The table brings together 9 crystals of space group Pmm2 and their volume per atom and density, every figure the result of a calculation with PET-MAD-S 1.6, run in UPET 0.3.1.

```
crystal	volume per atom (Å³)	density (g/cm³)
NbAlPb2O6	12.28	8.52
Ga4As3P	22.15	5.01
Si7Sn	21.75	3.01
HfTi	19.86	9.46
AlIn3Sb2N2	22.04	6.06
TiCdSeC	19.80	5.27
TaWMo2N4	10.27	12.38
LuGaAsP	25.58	5.69
ZnCd2Pt	17.33	11.63
```

The density spans the range from 3.01 g/cm³ for Si7Sn to 12.38 g/cm³ for TaWMo2N4. The volume per atom and the density pull in opposite directions for most of these crystals, a larger volume per atom generally coming with a lower density. The comparison of LuGaAsP with Si7Sn goes against the trend. With 25.58 Å³ to 21.75 Å³, LuGaAsP has the larger volume per atom, but with 5.69 g/cm³ to 3.01 g/cm³, its density is the higher of the two. The mean atomic mass explains why LuGaAsP beats Si7Sn on density despite its larger volume per atom. At 87.6 u against 39.4 u, the heavier atoms more than make up for the room they occupy. HfTi and TiCdSeC have almost the same volume per atom, 19.86 Å³ and 19.80 Å³, yet their density differs clearly: 9.46 g/cm³ against 5.27 g/cm³.

It is worth remembering that such calculations say nothing about whether every one of these crystals can be synthesised. Some are known only as predictions.